Calculated minimum direct gap and ionisation energy for 6 films that contain lead. Method: rSCAN. Code: VASP. Geometry came from an earlier relaxation with PBE, not with the method used here.

| crystal | crystal structure | film | minimum direct gap (eV) | ionisation energy (eV) |
|---|---|---|---|---|
| Pb5Se4S(100) | Immm | 8.7 Å | 1.381 | 5.0 |
| PbS(110) | rock salt | 10.6 Å | 0.286 | 4.5 |
| Pb5SeS4(010) | C2/m | 8.6 Å | 1.687 | 4.9 |
| PbSe(110) | rock salt | 13.2 Å | 1.201 | 4.9 |
| BaPbSeS(11-20) | R3m | 9.0 Å | 2.429 | 4.3 |
| SiPbC2(11-20) | P3m1 | 6.8 Å | 0.407 | 4.9 |

Largest value of minimum direct gap is for BaPbSeS(11-20) (2.429 eV). Smallest is for PbS(110) (0.286 eV). Ionisation energy shows no clear dependence on minimum direct gap in these rows.